Calculated formation energy, volume per atom and density of crystals of 5 elements

The following 8 crystals of 5 elements were calculated with PBE in VASP 6.6.1, and the table gives their formation energy, volume per atom and density. The mean atomic mass is not a calculated quantity. It follows directly from the chemical formula.

| crystal | formation energy (eV/atom) | volume per atom (Å³) | mean atomic mass (u) | density (g/cm³) |
|---|---|---|---|---|
| Sr4Ti2NbSnO12 (I4/mmm) | -2.831 | 13.0 | 42.49 | 5.43 |
| Sr3CaSc2Ru2O12 (R3) | -2.488 | 12.8 | 39.35 | 5.09 |
| YScAlInN4 (P2/m) | -1.017 | 11.9 | 41.46 | 5.78 |
| Sc3ZrHf2FeTe2 (Amm2) | -0.563 | 21.2 | 99.35 | 7.77 |
| ZnCdSn2PbSe5 (Cm) | -0.449 | 26.6 | 101.73 | 6.35 |
| Ni4SbAsP2S4 (P1) | -0.314 | 15.5 | 51.80 | 5.55 |
| ZnCdHg3Te4Se (Cm) | -0.294 | 33.9 | 136.89 | 6.71 |
| Rb3Ag2AuC6N6 (P-1) | -0.098 | 27.5 | 45.85 | 2.77 |

There is a tendency for the density to be higher in crystals whose mean atomic mass is higher, with some exceptions. A counterexample is Rb3Ag2AuC6N6 against YScAlInN4: its mean atomic mass is higher (45.85 u against 41.46 u), but its density of 2.77 g/cm³ is lower than the 5.78 g/cm³ of YScAlInN4. Density is mean atomic mass over volume per atom. The mean atomic mass of Rb3Ag2AuC6N6 is higher than that of YScAlInN4, but the volume per atom is larger, 27.5 Å³ against 11.9 Å³, and this makes Rb3Ag2AuC6N6 the less dense crystal.

It is not shown here that all of these crystals are obtainable. Several may exist only on paper.